### Crystals that contain silicon: minimum direct gap and mean nearest-neighbour distance

Each row is one of 6 crystals that contain silicon. The columns hold minimum direct gap and mean nearest-neighbour distance. The values come from AM05 calculations run in ABINIT 10.8.3.

```
crystal	minimum direct gap (eV)	mean nearest-neighbour distance (Å)
SiSn (wurtzite)	0.15	2.59
SiSn (P6_3mc)	0.32	2.59
HfSiC2 (R3m)	1.21	1.96
HfSiC2 (P3m1)	1.32	1.94
TaIrSi (half-Heusler)	1.38	2.55
SiC (P6_3mc)	3.27	1.88
```

The minimum direct gap ranges from 0.15 eV for SiSn (wurtzite) to 3.27 eV for SiC. Crystals with a larger mean nearest-neighbour distance mostly have a smaller minimum direct gap. Compare TaIrSi with HfSiC2 (R3m). The mean nearest-neighbour distance of TaIrSi, 2.55 Å, is larger than the 1.96 Å of HfSiC2 (R3m). The minimum direct gap of TaIrSi, 1.38 eV, is larger than the 1.21 eV of HfSiC2 (R3m). This goes against the tendency. The 3 crystals that contain carbon have a mean minimum direct gap of 1.93 eV. The others have a mean of 0.62 eV.